For 9 crystals of space group I4/mcm, the maximum lasting d-shell moment and quasiparticle mass enhancement were calculated with PBEsol+DMFT, using w2dynamics. The results are collected in the following table. The crystal structures had been relaxed beforehand with PBEsol. The calculations assume a paramagnet at 600 K.

```
crystal  max. lasting moment of a d shell (μB)  mass enhancement
In2Rh                                      0.0               1.1
CoGe2                                      0.1               1.2
In2Co                                      0.2               1.4
Mn2B                                       0.4               1.5
SrMoO3                                     0.5               1.5
CaMoO3                                     0.6               1.6
FeGe2                                      0.8               2.3
Fe2B                                       0.9               2.1
MnGe2                                      1.2               2.4
```

The largest quasiparticle mass enhancement in the table was that of MnGe2, 2.4, and the smallest was that of In2Rh, 1.1. In most cases, a crystal with a larger quasiparticle mass enhancement than another also had a larger maximum lasting d-shell moment. An exception was found in FeGe2 and Fe2B. Although the quasiparticle mass enhancement was larger for FeGe2 (2.3) than for Fe2B (2.1), the maximum lasting d-shell moment of FeGe2 was smaller: 0.8 μB against 0.9 μB. For the 3 crystals that contain germanium, the mean quasiparticle mass enhancement was 2.0. For the rest of the table it was 1.5.